None of the values in this table are measured. The density and mean nearest-neighbour distance of these 19 crystals that contain ruthenium come from r2SCAN calculations carried out in the unnamed plane-wave code. Do not confuse the mean atomic mass with the calculated values. It is taken from the formula. A word of caution: whether all of these crystals can be made is not something these calculations reveal. Some exist only on paper.

| crystal | density (g/cm³) | mean atomic mass (u) | mean nearest-neighbour distance (Å) |
|---|---|---|---|
| In3Ru2Pb (Pmna) | 9.64 | 125.63 | 2.76 |
| Ru3Mo (Cu3Au type) | 11.82 | 99.79 | 2.70 |
| PtRu (CsCl type) | 16.68 | 148.07 | 2.68 |
| RhRu (P4/mmm) | 12.45 | 101.99 | 2.67 |
| TaAlCoRu (P4mm) | 11.08 | 91.98 | 2.60 |
| Al6Cu3PtRu2 (P4/mmm) | 7.79 | 62.48 | 2.57 |
| NbCoRu (Imma) | 10.05 | 84.30 | 2.57 |
| Al6Pt5Ru (C2/m) | 12.06 | 103.20 | 2.56 |
| RuGe (Pnma) | 9.81 | 86.85 | 2.49 |
| CaRu2P2 (I4/mmm) | 6.26 | 60.83 | 2.49 |
| VRuSi4 (P4/mmm) | 5.02 | 44.06 | 2.49 |
| Al3NiCuRu (Cmcm) | 6.52 | 50.71 | 2.47 |
| Ru2SiGe (P2_1) | 9.20 | 75.71 | 2.41 |
| La2RuSbO6 (Fm-3m) | 7.45 | 59.66 | 2.17 |
| Ba2LaRuO6 (R-3) | 6.46 | 61.06 | 2.16 |
| Ta2CrRuN2 (P4mm) | 13.12 | 90.50 | 2.10 |
| La2TiRuO6 (P4/mmm) | 7.05 | 52.28 | 2.10 |
| Ru2Mo3N5 (P-6m2) | 9.07 | 56.00 | 2.10 |
| AlRuO3 (cubic perovskite) | 5.93 | 35.21 | 1.99 |

The largest mean nearest-neighbour distance in the table belongs to In3Ru2Pb, at 2.76 Å, and the smallest to AlRuO3, at 1.99 Å. As a rule, the crystals with a higher mean atomic mass also have a larger mean nearest-neighbour distance, though the rule is not strict. The tendency does not hold everywhere. Take Ta2CrRuN2 and VRuSi4: Ta2CrRuN2 has the higher mean atomic mass, 90.50 u against 44.06 u, but its mean nearest-neighbour distance of 2.10 Å is smaller than the 2.49 Å of VRuSi4.